For 15 crystals of four elements I computed the formation energy and minimum direct gap with PBE. The calculations were carried out in Quantum ESPRESSO 7.5, and the table summarizes the results.

| crystal | structure | formation energy (eV/atom) | minimum direct gap (eV) |
|---|---|---|---|
| Al3Ga2Sb4As | Imm2 | -0.199 | 0.46 |
| Ga6SbAs4P | R3 | -0.302 | 0.15 |
| Sc3In3B2N8 | P3m1 | -0.406 | 0.45 |
| Al2Ga3SbN6 | Cm | -0.429 | 0.62 |
| Al2Ga3InP6 | Pm | -0.455 | 1.53 |
| ScGaInN3 | I4mm | -0.464 | 0.97 |
| ZnPb4Se4S | I4mm | -0.489 | 0.82 |
| ScAl6InN8 | R-3m | -1.014 | 2.18 |
| HfGaN2F | P-6m2 | -1.170 | 1.55 |
| CsScPBr | R3m | -1.257 | 1.86 |
| MgCd2SnO4 | Amm2 | -1.336 | 0.86 |
| ZrTi2Pb3O9 | P4/mmm | -2.320 | 1.69 |
| NaLiTa2O6 | Amm2 | -2.625 | 2.94 |
| CaZr2PbO6 | P4/mmm | -2.786 | 2.85 |
| YScAl2O6 | P4/mmm | -3.000 | 2.10 |

The formation energy and the minimum direct gap broadly run against each other in this table. A higher formation energy usually comes with a smaller minimum direct gap. The trend breaks down for ScAl6InN8 relative to MgCd2SnO4. Its formation energy is higher, at -1.014 eV/atom against -1.336 eV/atom, but its minimum direct gap is larger, at 2.18 eV against 0.86 eV. A further exception is found for Al2Ga3InP6 and ZnPb4Se4S: Al2Ga3InP6 has the higher formation energy (-0.455 eV/atom against -0.489 eV/atom), yet its minimum direct gap of 1.53 eV is larger than the 0.82 eV of ZnPb4Se4S. The calculated formation energy is lowest for YScAl2O6, with -3.000 eV/atom, and highest for Al3Ga2Sb4As, with -0.199 eV/atom.